Point defects in crystals that contain tantalum: maximum atomic spin moment, distance to the site's neighbours and change in volume per atom

This table summarizes maximum atomic spin moment, distance to the site's neighbours and change in volume per atom of 9 point defects in crystals that contain tantalum, as computed at the rev-vdW-DF2 level with VASP.

| crystal | crystal structure | defect | max. spin moment of an atom (μB) | mean distance to neighbours (Å) | change in volume (%) |
|---|---|---|---|---|---|
| Ti2TaMoSe8 | Pmm2 | Mn-doped, cell of 24 atoms | 2.648 | 2.4989 | -1.4 |
| TiTaTe4 | P-3m1 | Mn-doped, cell of 24 atoms | 2.759 | 2.6955 | -0.2 |
| TaMoTe4 | P-6m2 | Fe-doped, cell of 24 atoms | 1.612 | 2.6517 | -1.0 |
| TaWTe4 | P-6m2 | Fe-doped, cell of 24 atoms | 1.557 | 2.6508 | -0.9 |
| TaW3Se8 | P-6m2 | Fe-doped, cell of 36 atoms | 1.319 | 2.4589 | -0.5 |
| ZrTaTe4 | P-3m1 | Cr-doped, cell of 24 atoms | 2.721 | 2.7502 | 0.0 |
| TaWTeSe3 | P3m1 | Fe-doped, cell of 24 atoms | 1.513 | 2.5630 | -1.0 |
| TaCrS4 | P-6m2 | Mn-doped, cell of 24 atoms | 1.273 | 2.3137 | 0.2 |
| TaPtSe4 | P-3m1 | Cr-doped, cell of 24 atoms | 2.685 | 2.4946 | -1.7 |

- Among all entries, Mn-doped TiTaTe4 has the largest maximum atomic spin moment at 2.759 μB, while Mn-doped TaCrS4 has the smallest at 1.273 μB.
- The data show a tendency for maximum atomic spin moment to be larger where distance to the site's neighbours is larger.
- An exception is Fe-doped TaWTe4, whose distance to the site's neighbours of 2.6508 Å exceeds that of Cr-doped TaPtSe4 (2.4946 Å), yet whose maximum atomic spin moment (1.557 μB) is smaller than that of Cr-doped TaPtSe4 (2.685 μB).